# Calculated values of Poisson's ratio, maximum zone-centre phonon frequency without LO shift, formation energy and Debye temperature for crystals that contain nickel

The table lists the Poisson's ratio, maximum zone-centre phonon frequency without LO shift, formation energy and Debye temperature of 11 crystals that contain nickel, calculated with PBEsol in Quantum ESPRESSO.

```
crystal       structure  Poisson's ratio  max. phonon at Γ, no LO shift (cm⁻¹)  formation energy (eV/atom)  elastic Debye temperature (K)
Al3NiIrRu          P4mm            0.261                                   408                       -0.77                            506
HfNiGe     half-Heusler            0.269                                   247                       -0.79                            381
ZrNi2Si2         I4/mmm            0.295                                   503                       -0.89                            514
NiRu2          P6_3/mmc            0.301                                   284                        0.10                            494
NiSb2O6           P-31m            0.301                                   628                       -1.17                            477
CaNi2As2         I4/mmm            0.309                                   252                       -0.69                            346
TiAlNi2         Heusler            0.324                                   328                       -0.63                            479
NiIrSi2          Pmc2_1            0.332                                   438                       -0.66                            398
TlNi2S2          I4/mmm            0.343                                   316                       -0.37                            214
TaNbNi2          P4/mmm            0.386                                   235                       -0.16                            299
NiCu2          fluorite            0.475                                   274                        0.50                            137
```

The highest Poisson's ratio in the set belongs to NiCu2, at 0.475, while Al3NiIrRu has the lowest Poisson's ratio, at 0.261. A higher Poisson's ratio is, in most cases, accompanied by a lower Debye temperature. TiAlNi2 departs from this trend. Its Poisson's ratio is higher than that of HfNiGe (0.324 against 0.269), yet its Debye temperature is higher (479 K against 381 K).